**Exercise: mean nearest-neighbour distance and band gap for a set of crystals that contain cadmium**

For this exercise, the mean nearest-neighbour distance and band gap of 11 crystals that contain cadmium were calculated with PBEsol, using VASP, and collected in the table below. The column for mean atomic mass did not come from the calculations. It was worked out from the formula.

```
crystal            mean nearest-neighbour distance (Å)  band gap (eV)  mean atomic mass (u)
Cd2SiGeN4 (P2_1)                                  1.90           1.38                    48
Be3Cd3TeS5 (P3m1)                                 2.27           0.00                    54
ScCdSbS4 (I-4)                                    2.48           0.91                    58
Mg3Cd3TeS5 (P3m1)                                 2.50           0.18                    58
Mg3ZnCd2Se6 (Cm)                                  2.54           1.45                    70
BeCd2Te3 (Imm2)                                   2.56           1.23                   103
Cd3SeS2 (P2/m)                                    2.72           0.00                    80
ZnInCdNi (P4mm)                                   2.73           0.00                    88
Cd4SeS3 (Pm-3m)                                   2.74           0.00                    78
ZnCd3Hg4Te8 (Cm)                                  2.77           0.00                   139
CdSnBi2 (I-42d)                                   2.89           0.00                   162
```

Reading down the column, we found the largest mean nearest-neighbour distance for CdSnBi2 (2.89 Å) and the smallest mean nearest-neighbour distance for Cd2SiGeN4 (1.90 Å). Crystals with a larger mean nearest-neighbour distance mostly had a higher mean atomic mass as well, though the tendency was not strict. Comparing Cd4SeS3 with BeCd2Te3 gave a counterexample. The mean nearest-neighbour distance of Cd4SeS3, 2.74 Å, was larger than that of BeCd2Te3, 2.56 Å, whereas its mean atomic mass, 78 u, was lower than the 103 u found for BeCd2Te3. With a mean nearest-neighbour distance of 2.74 Å, Cd4SeS3 was close to ZnCd3Hg4Te8 at 2.77 Å. Their mean atomic masses, however, were clearly apart, at 78 u and 139 u.